Below are the density, net spin moment per atom and degree of spin polarisation near the Fermi level of 6 crystals that contain copper. They were calculated with SIESTA 5.4.2, using LDA.

| crystal | density (g/cm³) | net moment per atom (μB) | degree of spin polarisation (%) |
|---|---|---|---|
| Co5Ni2Cu (P3m1) | 9.76 | 1.091 | 58.2 |
| Co2CuAg (P-6m2) | 10.09 | 0.748 | 68.9 |
| Al2Co5Cu (P3m1) | 7.85 | 0.699 | 27.2 |
| CoNiCu2 (P3m1) | 9.76 | 0.486 | 58.1 |
| CoCu2 (fluorite) | 8.15 | 0.452 | 74.8 |
| CuSO4 (F-43m) | 2.27 | 0.163 | 95.0 |

The calculated density was highest for Co2CuAg (10.09 g/cm³) and lowest for CuSO4 (2.27 g/cm³). Crystals with a higher density mostly had a larger net spin moment per atom as well. Co2CuAg and Co5Ni2Cu did not follow this tendency. Co2CuAg had the higher density of the two (10.09 g/cm³ against 9.76 g/cm³), but its net spin moment per atom of 0.748 μB was smaller than the 1.091 μB of Co5Ni2Cu.